These are calculated values, not measured ones: shear modulus and heat capacity at 300 K for 12 crystals of space group R-3m, computed with PBEsol using VASP 6.6.1.

| crystal | shear modulus (GPa) | isobaric heat capacity at 300 K (J/(K·mol of atoms)) |
|---|---|---|
| Ti2VB6 | 259.77 | 14.8 |
| Ti2MoB6 | 249.42 | 15.4 |
| Zr2TiB6 | 243.94 | 15.7 |
| Zr2VB6 | 226.13 | 16.1 |
| Ta2AlB6 | 173.37 | 16.4 |
| LuY2B6 | 166.85 | 18.1 |
| InAgO2 | 31.27 | 20.8 |
| As | 38.79 | 24.0 |
| KYSe2 | 25.05 | 24.6 |
| SrSn2As2 | 31.36 | 24.6 |
| RbBiS2 | 23.69 | 24.6 |
| K4CdP2 | 8.75 | 24.7 |

Ti2VB6 has the highest shear modulus in the table at 259.77 GPa, and K4CdP2 the lowest shear modulus at 8.75 GPa. The shear modulus and the heat capacity at 300 K tend to move in opposite directions in this table. Compare As with InAgO2: at 38.79 GPa against 31.27 GPa, the shear modulus of As is higher, while its heat capacity at 300 K of 24.0 J/(K·mol of atoms) is higher than the 20.8 J/(K·mol of atoms) of InAgO2. Averaged over the 6 entries that contain boron, the shear modulus is 219.91 GPa. The remaining crystals average 26.48 GPa.